Values of ionisation energy and minimum direct gap are given for 7 films with (010) faces. All were calculated with PBE in the unnamed code.

| crystal | crystal structure | film | ionisation energy (eV) | minimum direct gap (eV) |
|---|---|---|---|---|
| Ag4GeCS6(010) | Cm | 5.9 Å | 5.43 | 0.997 |
| K2Au2GeSe4(010) | Fddd | 14.0 Å | 5.16 | 1.487 |
| YScInN3(010) | Imm2 | 4.7 Å | 3.84 | 1.526 |
| Zn2Cd3S5(010) | Cm | 8.1 Å | 6.03 | 1.876 |
| SiGeN2O(010) | Cm | 9.0 Å | 6.52 | 1.904 |
| TaNbO5(010) | P2_1/m | 9.6 Å | 6.22 | 2.138 |
| Si2N2O(010) | Cmc2_1 | 8.3 Å | 6.53 | 3.046 |

The table shows a tendency for the minimum direct gap to be larger in crystals whose ionisation energy is higher. An exception is Ag4GeCS6(010): its ionisation energy is higher than that of YScInN3(010) (5.43 eV against 3.84 eV), but its minimum direct gap is smaller (0.997 eV against 1.526 eV). Across the table, the minimum direct gap ranges from 0.997 eV for Ag4GeCS6(010) to 3.046 eV for Si2N2O(010).